Crystals that contain boron: band gap and elastic constant C33

For 15 crystals that contain boron I have put together the band gap and elastic constant C33 below. None of these numbers are measured. They come from PBEsol calculations run in SIESTA.

\begin{tabular}{lrr}
\hline
crystal & band gap (eV) & C33 (GPa) \\
\hline
InB2As3 (P3m1) & 0.00 & 28 \\
VBS4 (I-4) & 0.50 & 66 \\
In2BSb3 (I-4m2) & 0.00 & 88 \\
GaBSbAs (P3m1) & 0.00 & 103 \\
GaCu2BS4 (I-42m) & 0.72 & 144 \\
GaBP2 (P-4m2) & 0.24 & 225 \\
AlB2As3 (P3m1) & 0.29 & 260 \\
MgB2 (P6/mmm) & 0.00 & 275 \\
WB2 (P6/mmm) & 0.00 & 379 \\
BP (R-3m) & 0.66 & 392 \\
TaB2 (P6/mmm) & 0.00 & 491 \\
VB2 (P6/mmm) & 0.00 & 497 \\
B2PN (P-4m2) & 0.32 & 497 \\
GaBN2 (R3m) & 2.78 & 644 \\
B2PN (P3m1) & 0.16 & 662 \\
\hline
\end{tabular}

There is no clear pattern linking the band gap to the elastic constant C33 in these data. The 3 crystals that contain nitrogen have a mean elastic constant C33 of 601 GPa, the others one of 246 GPa. The elastic constant C33 ranges from 28 GPa for InB2As3 up to 662 GPa for B2PN (P3m1).